Calculated with BEEF-vdW in VASP, the electron affinity and minimum direct gap of 8 films that contain selenium are set out below. The structures used had previously been relaxed with HSE06.

| crystal | crystal structure | film | electron affinity (eV) | minimum direct gap (eV) |
|---|---|---|---|---|
| Sr5TeSe4(001) | I4/m | 9.4 Å | 2.4 | 2.37 |
| Zn4CdTe4Se(100) | Imm2 | 4.3 Å | 3.5 | 2.18 |
| Mg2Cd3Te3Se2(010) | Cm | 4.5 Å | 3.7 | 2.28 |
| SnPb4TeSe4(010) | R3m | 8.7 Å | 3.8 | 0.99 |
| Ba2HfSe4(100) | I4/mmm | 12.8 Å | 3.9 | 1.02 |
| SrAlGaSe4(101) | P4/nbm | 12.0 Å | 4.0 | 1.95 |
| Pb2TeSe(010) | C2/m | 17.8 Å | 4.1 | 0.85 |
| InHgPSe(11-20) | R3m | 10.5 Å | 4.8 | 0.80 |

There is a general tendency for a larger electron affinity to be accompanied by a smaller minimum direct gap. One departure from the tendency involves SrAlGaSe4(101) and SnPb4TeSe4(010). Although SrAlGaSe4(101) has the larger electron affinity of the two, at 4.0 eV against 3.8 eV, its minimum direct gap of 1.95 eV is larger than the 0.99 eV of SnPb4TeSe4(010).